**Computed Drude plasma energies for a set of crystals of space group P4/mmm**

Using VASP at the PBEsol level, the Drude plasma energies were computed for 19 crystals of space group P4/mmm, and the table below reports them. The mean atomic mass is taken from the chemical formula and does not depend on the calculations.

| crystal | Drude plasma energy (eV) | mean atomic mass (u) |
|---|---|---|
| Ta3W | 8.1 | 181.67 |
| Co2RuSi3 | 4.7 | 50.53 |
| AgIr2W | 7.1 | 169.04 |
| LiInPt2 | 7.1 | 127.98 |
| ZrHfB2 | 6.9 | 72.83 |
| NbRuMo2 | 5.9 | 96.47 |
| Cu2AgRu | 5.6 | 84.01 |
| In4AgAu | 7.5 | 127.35 |
| TaMo5 | 7.5 | 110.12 |
| InCuSn2 | 9.1 | 103.95 |
| Al3Ni2Ru | 5.2 | 49.90 |
| TaNbMo2 | 8.1 | 116.44 |
| CoNiSi2 | 5.4 | 43.45 |
| AgMo3 | 5.0 | 98.93 |
| VWSi2Ge2 | 3.3 | 72.70 |
| CoNiSi4 | 5.7 | 38.33 |
| Co2NiIr | 6.0 | 92.19 |
| Ti3Rh2Mo | 3.8 | 74.23 |
| Cu2PtRh | 5.8 | 106.27 |

- Among all entries, InCuSn2 shows the highest Drude plasma energy and VWSi2Ge2 the lowest Drude plasma energy, with values of 9.1 eV and 3.3 eV respectively.
- Across the table, crystals with a higher Drude plasma energy mostly have a higher mean atomic mass as well, although the link is not strict.
- The comparison between CoNiSi4 and Ti3Rh2Mo departs from this pattern, since CoNiSi4 has the higher Drude plasma energy, 5.7 eV against 3.8 eV, while its mean atomic mass is lower, 38.33 u against 74.23 u.
- The 3 crystals that contain indium have a mean Drude plasma energy of 7.9 eV, while the remaining crystals average 5.9 eV.